### Defect formation energy and maximum shift of a host atom of point defects in crystals that contain silicon

Below are the defect formation energy and maximum shift of a host atom for 16 point defects in crystals that contain silicon. I computed every value with PBE in GPAW 26.7.0.

```
crystal   crystal structure                                                defect  defect formation energy (eV)  max. shift of a host atom (Å)
SiGe2Pb3               P3m1           Pb vacancy (next to 4 Ge), cell of 23 atoms                         0.705                            3.1
Si3GeSn2               P3m1                     Si interstitial, cell of 25 atoms                         2.473                            1.4
Si3Ge2Sn               Imm2  Ge vacancy (next to 2 Ge and 2 Sn), cell of 29 atoms                         1.471                            0.5
SiSnC2                 P3m1   C vacancy (next to 3 Si and 1 Sn), cell of 31 atoms                         2.071                            0.5
Si5Ge6Sn                 Cm            Si vacancy (site 2 of 5), cell of 35 atoms                         2.570                            0.3
Si4Ge                  Imma            Si vacancy (site 2 of 4), cell of 29 atoms                         3.103                            0.2
Si2SnC3                  Cm            Sn vacancy (site 2 of 2), cell of 23 atoms                         4.718                            0.2
Si2C                   P3m1      C-on-Si antisite (next to 4 C), cell of 24 atoms                         3.752                            0.2
Ti2SiGe                Pmmm     Ge-on-Ti antisite (site 2 of 2), cell of 32 atoms                         1.521                            0.2
Si3N4                P6_3/m                          Si vacancy, cell of 27 atoms                        11.256                            0.2
Si7Ge                 I-42m            Si vacancy (site 3 of 3), cell of 31 atoms                         3.398                            0.2
LaRu2Si2             I4/mmm                   Si-on-Ru antisite, cell of 25 atoms                         1.860                            0.1
Si                     Ia-3                      H interstitial, cell of 33 atoms                         0.681                            0.1
SiGe5N8                  Pm     Si-on-Ge antisite (site 5 of 5), cell of 28 atoms                        -2.195                            0.1
Si5Ge                 P-3m1                     Cu interstitial, cell of 49 atoms                         1.569                            0.1
SiC                  P6_3mc             C vacancy (site 1 of 2), cell of 31 atoms                         4.091                            0.1
```

Of all rows, the Si vacancy in Si3N4 shows the highest defect formation energy, at 11.256 eV. The lowest defect formation energy belongs to the Si-on-Ge antisite in SiGe5N8, at -2.195 eV. I find no clear relation between the defect formation energy and the maximum shift of a host atom in this table.